## Band gaps of crystals that contain sulfur

The table below collects the band gaps for 10 crystals that contain sulfur, computed with HSEsol in VASP 6.6.1. These calculations start from structures relaxed earlier with another method, namely PBEsol. The mean atomic mass column isn't a calculated result, since it simply follows from the formula.

| crystal | structure | band gap (eV) | mean atomic mass (u) |
|---|---|---|---|
| KMnCu3S4 | P-43m | 0.0 | 45.88 |
| AgBiS2 | R-3m | 1.0 | 95.24 |
| Cu4Bi3SbS8 | Pm | 1.2 | 78.71 |
| In2S3 | R-3c | 1.4 | 65.16 |
| CdPbSeS | P3m1 | 1.5 | 107.66 |
| In2Ag2GeS6 | Cc | 1.8 | 64.58 |
| YCuSO | R3m | 2.1 | 50.13 |
| Cs2LiVS4 | Fddd | 2.6 | 56.49 |
| Mg4Te2SeS | Pm | 2.6 | 57.93 |
| Ba2SO | R-3m | 3.0 | 80.68 |

Sorting these crystals by mean atomic mass tells us nothing clear about their band gap. Of all the crystals here, Ba2SO gives the largest band gap, 3.0 eV, and KMnCu3S4 the smallest band gap, 0.0 eV. Split the table into the 3 crystals that contain copper and the others, and the mean band gap is 1.1 eV for the first group and 2.0 eV for the second.